### Values of band gaps calculated for crystals that contain arsenic

For 6 crystals that contain arsenic, the band gaps were calculated with HSE06. The calculations were performed with VASP, and the results are collected in the table. The crystal structures were relaxed beforehand with PBE. The mean atomic mass is not a calculated quantity. It follows directly from the chemical formula.

```
crystal     structure  mean atomic mass (u)  band gap (eV)
InAs             Pa-3                 94.87           0.00
In5As3P2          R3m                 86.08           0.49
AlInAsN          P3m1                 57.68           0.00
AlGa3As2P2       Fmm2                 55.99           1.99
Al6SbAs3P2         Cm                 47.53           2.07
K4Li2AsP         Amm2                 34.52           1.37
```

In general, a higher mean atomic mass is accompanied by a smaller band gap. An exception to this trend is In5As3P2: its mean atomic mass is higher than that of AlInAsN (86.08 u vs 57.68 u), yet its band gap is larger (0.49 eV vs 0.00 eV). When the crystals are divided according to whether they contain indium, the mean band gap is 0.16 eV for the 3 that do and 1.81 eV for those that do not. No conclusion about the synthesis of all of these crystals can be drawn from calculations of this type, and some of them have been described only on paper.